### Volume per atom, Poisson's ratio, longitudinal speed of sound and transverse speed of sound of crystals of four elements

Each row of the table belongs to one of 12 crystals of four elements and gives volume per atom, Poisson's ratio, longitudinal speed of sound and transverse speed of sound, calculated with CHGNet 0.3.0 in the chgnet package.

```json
[
  {"crystal": "SrTiFe2O6", "structure": "P4/mmm", "volume per atom (Å³)": 11.2, "Poisson's ratio": 0.3248, "longitudinal speed of sound (km/s)": 7.4, "transverse speed of sound (km/s)": 3.8},
  {"crystal": "ZrHfGeO6", "structure": "P3m1", "volume per atom (Å³)": 10.6, "Poisson's ratio": 0.3744, "longitudinal speed of sound (km/s)": 6.6, "transverse speed of sound (km/s)": 3.0},
  {"crystal": "Sr3HfSn2O9", "structure": "P4/mmm", "volume per atom (Å³)": 14.0, "Poisson's ratio": 0.3014, "longitudinal speed of sound (km/s)": 6.3, "transverse speed of sound (km/s)": 3.3},
  {"crystal": "Ba2VFeO6", "structure": "P4/mmm", "volume per atom (Å³)": 13.1, "Poisson's ratio": 0.2925, "longitudinal speed of sound (km/s)": 5.9, "transverse speed of sound (km/s)": 3.2},
  {"crystal": "HfTiNi2O6", "structure": "R3", "volume per atom (Å³)": 10.9, "Poisson's ratio": 0.3292, "longitudinal speed of sound (km/s)": 5.6, "transverse speed of sound (km/s)": 2.8},
  {"crystal": "SrFeCO2", "structure": "P4/mmm", "volume per atom (Å³)": 12.1, "Poisson's ratio": 0.2625, "longitudinal speed of sound (km/s)": 5.5, "transverse speed of sound (km/s)": 3.1},
  {"crystal": "NbIn2SbO8", "structure": "P2", "volume per atom (Å³)": 12.6, "Poisson's ratio": 0.3466, "longitudinal speed of sound (km/s)": 5.5, "transverse speed of sound (km/s)": 2.6},
  {"crystal": "Ba2VBiO6", "structure": "P4/mmm", "volume per atom (Å³)": 15.3, "Poisson's ratio": 0.2913, "longitudinal speed of sound (km/s)": 5.0, "transverse speed of sound (km/s)": 2.7},
  {"crystal": "CoCuRh4O8", "structure": "F-43m", "volume per atom (Å³)": 11.4, "Poisson's ratio": 0.3907, "longitudinal speed of sound (km/s)": 4.8, "transverse speed of sound (km/s)": 2.0},
  {"crystal": "K2NaScF6", "structure": "Fm-3m", "volume per atom (Å³)": 15.9, "Poisson's ratio": 0.3078, "longitudinal speed of sound (km/s)": 4.6, "transverse speed of sound (km/s)": 2.4},
  {"crystal": "CdCo4HgO8", "structure": "F-43m", "volume per atom (Å³)": 11.0, "Poisson's ratio": 0.3932, "longitudinal speed of sound (km/s)": 3.7, "transverse speed of sound (km/s)": 1.5},
  {"crystal": "CsScMo2O8", "structure": "P-3m1", "volume per atom (Å³)": 21.2, "Poisson's ratio": 0.2354, "longitudinal speed of sound (km/s)": 3.1, "transverse speed of sound (km/s)": 1.8}
]
```

In most cases, the Poisson's ratio is lower where the volume per atom is larger. Against the trend, the Poisson's ratio of K2NaScF6 (0.3078) is higher than that of SrFeCO2 (0.2625), even though the volume per atom of K2NaScF6 is larger, 15.9 Å³ against 12.1 Å³. Comparing CoCuRh4O8 with HfTiNi2O6 gives a further exception: the volume per atom is larger for CoCuRh4O8 (11.4 Å³) than for HfTiNi2O6 (10.9 Å³), but the Poisson's ratio is higher for CoCuRh4O8 (0.3907) than for HfTiNi2O6 (0.3292). A clear contrast appears between SrTiFe2O6 and CdCo4HgO8: nearly equal in volume per atom (11.2 Å³, 11.0 Å³), they differ in Poisson's ratio (0.3248, 0.3932).